Results for crystals of space group Fm-3m: band gaps

We computed band gaps with RPBE in Quantum ESPRESSO for 9 crystals of space group Fm-3m, and the table gives the results. For the structures, we relied on a prior relaxation with PBEsol. The formula alone gives the mean atomic mass, so that column does not depend on the calculations.

```
crystal,mean atomic mass (u),band gap (eV)
GaFe3,59.3,0.000
Na2LiTlF6,37.1,3.584
Sr2MnWO6,51.0,0.000
Na2LiInF6,28.2,5.309
Fe3Pb,93.7,0.000
Ba2HfTiO6,59.7,2.581
Fe3Si,48.9,0.000
Na2LiAlF6,19.4,7.126
Sr2ZrTiO6,41.0,2.551
```

For most of these crystals, a higher mean atomic mass goes along with a smaller band gap. The tendency does not hold for Ba2HfTiO6 compared with Fe3Si. Although the mean atomic mass of Ba2HfTiO6 is higher, at 59.7 u against 48.9 u, its band gap of 2.581 eV is larger than the 0.000 eV of Fe3Si. Among the crystals that contain sodium, 3 in number, the mean band gap is 5.340 eV. For the other crystals it is 0.855 eV. Measured band gaps are usually larger than those from RPBE. Whether all of these crystals can be made is not something these calculations show. A few of them exist only on paper.